**Density and lattice parameter c for a set of crystals of space group Cc that contain nitrogen**

This table gives the density and lattice parameter c for 8 crystals of space group Cc that contain nitrogen. The values come from calculations with SevenNet-0, done in SevenNet.

```
crystal   density (g/cm³)  c (Å)
SiPb2N4               8.4  6.052
HfGe2N4               7.4  5.910
Hf3Ge3N8              7.0  6.490
Si3Ge3N8              4.2  5.821
GaAl3N4               3.9  5.969
SiGeN2O               3.6  5.039
TiGeN2O               3.5  5.303
AlAsN2O               3.4  5.149
```

Most crystals with a higher density also have a larger lattice parameter c. The rule is not strict. Compare SiPb2N4 with Hf3Ge3N8. The density is higher for SiPb2N4 (8.4 g/cm³) than for Hf3Ge3N8 (7.0 g/cm³). Still, the lattice parameter c of SiPb2N4 is smaller, at 6.052 Å against 6.490 Å. The mean lattice parameter c is 5.164 Å for the 3 crystals that contain oxygen. It is 6.048 Å for the remaining crystals. Of all crystals in the table, Hf3Ge3N8 has the largest lattice parameter c, at 6.490 Å. The smallest lattice parameter c belongs to SiGeN2O, at 5.039 Å.